## Minimum direct gaps for a set of crystals of space group P2_1/c

This table holds calculated minimum direct gaps for 8 crystals of space group P2_1/c. The calculations were done in FLEUR at the PBE level. The calculations used structures that had first been relaxed with PBEsol. One column, the mean atomic mass, comes from the formula rather than from the calculations.

```
crystal,mean atomic mass (u),minimum direct gap (eV)
TiO2,26.62,2.299
SiGeO4,27.45,3.035
ZrO2,41.07,3.705
HfSiO4,45.10,3.192
ZrHfO4,55.62,3.783
HfO2,70.16,4.176
NaSb,72.38,0.628
Pb2O3,92.48,1.244
```

Knowing the mean atomic mass of a crystal in this table tells little about its minimum direct gap. No crystal in the table exceeds the minimum direct gap of HfO2, which is 4.176 eV, and none falls below that of NaSb, which is 0.628 eV.